### Calculated densities of states near the Fermi level of crystals of space group I4mm

Calculated with LDA in SIESTA, the densities of states near the Fermi level of 15 crystals of space group I4mm are set out below. Before these calculations, the crystal structures were relaxed with PBEsol. The mean atomic mass is not a calculated result but follows from the formula.

```
crystal    mean atomic mass (u)  DOS within 0.2 eV of the Fermi level (states/eV per atom)
AlNiCu                       50                                                       0.44
Ti2VC2N                      31                                                       0.42
HfRuMoN3                     70                                                       0.76
BaPtSi3                      83                                                       0.33
MoSiC                        45                                                       0.40
HfTi2CN2                     52                                                       0.31
HfTi2C2N                     52                                                       0.26
NiRhRu                       88                                                       1.34
BaCuPbO4                     67                                                       0.39
TaVS5                        56                                                       0.57
HfTi3CrN5                    44                                                       0.37
MoSiGe                       66                                                       0.13
ZrHfTiN3                     60                                                       0.34
CdSnPbSe3                   113                                                       0.06
HfRuWN3                      84                                                       0.53
```

The density of states near the Fermi level ranges from 0.06 states/eV per atom for CdSnPbSe3 to 1.34 states/eV per atom for NiRhRu. There is no evident connection here between mean atomic mass and density of states near the Fermi level. The 3 crystals that contain ruthenium have a mean density of states near the Fermi level of 0.88 states/eV per atom, against 0.34 states/eV per atom for the rest.